Layer spacing and ionisation energy of sheets that contain bromine

This table covers 10 sheets that contain bromine. For each crystal it gives layer spacing and ionisation energy. The values come from PBE+D3(BJ) calculations run in VASP 6.6.1.

```
crystal                        form  layer spacing (Å)  ionisation energy (eV)
InSb2Se4Br                 2 layers             5.8537                     5.5
GaCuBr4                    2 layers             6.1372                     5.2
AuBr                       4 layers             6.2070                     5.3
ScAgBr4                    2 layers             6.2185                     6.0
AgSbBr4                    3 layers             6.2592                     6.0
MgZnBr4                    2 layers             6.3011                     7.1
GdYBr6                     2 layers             6.3995                     7.4
GaSBr                      2 layers             7.7374                     6.4
SbBrO                      2 layers             8.2530                     6.6
ZrBrN       turned 180°, Br over Br            10.2204                     6.2
```

Crystals with a higher ionisation energy mostly have a larger layer spacing as well. The tendency does not hold for every pair. For MgZnBr4, the ionisation energy is higher than for ZrBrN (7.1 eV and 6.2 eV), but the layer spacing is smaller (6.3011 Å and 10.2204 Å). The ionisation energy is highest for GdYBr6 (7.4 eV) and lowest for GaCuBr4 (5.2 eV).